## Calculated change in volume per atom and distance to the site's neighbours of barium-doped crystals

For 15 barium-doped crystals, the change in volume per atom and distance to the site's neighbours were calculated with PBEsol using the unnamed plane-wave code, and the results are given in the table.

```json
[
  {"crystal": "LaIr3Ge2", "crystal structure": "P6/mmm", "defect": "Ba-doped, cell of 36 atoms", "change in volume (%)": 0.7, "mean distance to neighbours (Å)": 3.43},
  {"crystal": "SrTe", "crystal structure": "rock salt", "defect": "Ba-doped, cell of 32 atoms", "change in volume (%)": 1.0, "mean distance to neighbours (Å)": 3.38},
  {"crystal": "La2O3", "crystal structure": "Ia-3", "defect": "Ba-doped, cell of 40 atoms", "change in volume (%)": 1.1, "mean distance to neighbours (Å)": 2.63},
  {"crystal": "KCuH3", "crystal structure": "I4/mcm", "defect": "Ba-doped, cell of 40 atoms", "change in volume (%)": 1.1, "mean distance to neighbours (Å)": 2.71},
  {"crystal": "ThAu", "crystal structure": "Cmcm", "defect": "Ba-doped, cell of 24 atoms", "change in volume (%)": 1.7, "mean distance to neighbours (Å)": 3.26},
  {"crystal": "SrCuO2", "crystal structure": "Cmcm", "defect": "Ba-doped, cell of 32 atoms", "change in volume (%)": 1.9, "mean distance to neighbours (Å)": 2.69},
  {"crystal": "ThSbTe", "crystal structure": "P4/nmm", "defect": "Ba-doped, cell of 24 atoms", "change in volume (%)": 1.9, "mean distance to neighbours (Å)": 3.38},
  {"crystal": "LaYO3", "crystal structure": "R32", "defect": "Ba-doped, cell of 30 atoms", "change in volume (%)": 2.7, "mean distance to neighbours (Å)": 2.66},
  {"crystal": "ThCN", "crystal structure": "C2/m", "defect": "Ba-doped, cell of 24 atoms", "change in volume (%)": 2.8, "mean distance to neighbours (Å)": 2.66},
  {"crystal": "CeCo2Si2", "crystal structure": "I4/mmm", "defect": "Ba-doped, cell of 25 atoms", "change in volume (%)": 3.0, "mean distance to neighbours (Å)": 3.13},
  {"crystal": "Cs3RbF4", "crystal structure": "Pm-3m", "defect": "Ba-doped, cell of 32 atoms", "change in volume (%)": 3.5, "mean distance to neighbours (Å)": 2.59},
  {"crystal": "ZrO2", "crystal structure": "P4_2/nmc", "defect": "Ba-doped, cell of 48 atoms", "change in volume (%)": 3.7, "mean distance to neighbours (Å)": 2.55},
  {"crystal": "Hf3N4", "crystal structure": "I-43d", "defect": "Ba-doped, cell of 28 atoms", "change in volume (%)": 6.7, "mean distance to neighbours (Å)": 2.60},
  {"crystal": "PaNa3F8", "crystal structure": "I4/mmm", "defect": "Ba-doped, cell of 24 atoms", "change in volume (%)": 9.3, "mean distance to neighbours (Å)": 2.57},
  {"crystal": "NaLiAl2O4", "crystal structure": "C2/m", "defect": "Ba-doped, cell of 32 atoms", "change in volume (%)": 16.5, "mean distance to neighbours (Å)": 2.56}
]
```

- Values of the change in volume per atom range from 0.7 % for Ba-doped LaIr3Ge2 to 16.5 % for Ba-doped NaLiAl2O4.
- Across the table, a larger distance to the site's neighbours mostly coincides with a smaller change in volume per atom.
- Counter to the trend, Ba-doped CeCo2Si2 shows a change in volume per atom of 3.0 %, which is larger than the 1.1 % found for Ba-doped La2O3, even though Ba-doped CeCo2Si2 has the larger distance to the site's neighbours (3.13 Å against 2.63 Å).
- Nearly matching distances to the site's neighbours (2.59 Å and 2.56 Å) are found for Ba-doped Cs3RbF4 and Ba-doped NaLiAl2O4, yet their changes in volume per atom of 3.5 % and 16.5 % are clearly distinct.